### Crystals that contain copper: formation energy and maximum zone-centre phonon frequency without LO shift

Below are 7 crystals that contain copper, each with its formation energy and maximum zone-centre phonon frequency without LO shift as calculated with PBEsol in GPAW.

\begin{tabular}{lrrr}
\hline
crystal & structure & formation energy (eV/atom) & max. phonon at Γ, no LO shift (cm⁻¹) \\
\hline
TiCu & CsCl type & -0.06 & 207.6 \\
SrNiCuAs2 & I-4m2 & -0.60 & 227.9 \\
AlCoCu & half-Heusler & 0.24 & 313.7 \\
AlCuTe2 & Pmn2\_1 & -0.24 & 345.6 \\
LaCuO2 & R-3m & -2.29 & 647.5 \\
Cu4BrN & P-43m & 0.41 & 709.9 \\
AlInCu2O4 & C2/m & -1.57 & 722.1 \\
\hline
\end{tabular}

The formation energy ranges from -2.29 eV/atom for LaCuO2 up to 0.41 eV/atom for Cu4BrN. No clear link between the formation energy and the maximum zone-centre phonon frequency without LO shift shows up in these rows.